Maximum atomic spin moment and band gap of sheets that contain chromium

For 9 sheets that contain chromium, the table gives maximum atomic spin moment and band gap. The values come from rev-vdW-DF2 calculations that I run in VASP 6.6.1.

```
crystal	form	max. spin moment of an atom (μB)	band gap (eV)
CrAsSe4	2 layers	2.3	0.00
CrClO	single layer	2.8	0.67
CrAgP2Se6	single layer	2.9	0.93
VCrCl6	2 layers	2.9	0.00
VCrCl2O2	2 layers	2.9	0.00
CrBr3	single layer	2.9	1.54
CrGeTe3	single layer	3.0	0.26
CrSiTe3	2 layers	3.0	0.45
CrFeBr6	single layer	3.7	0.18
```

Here the band gap and the maximum atomic spin moment seem unrelated, at least in any way the table makes clear.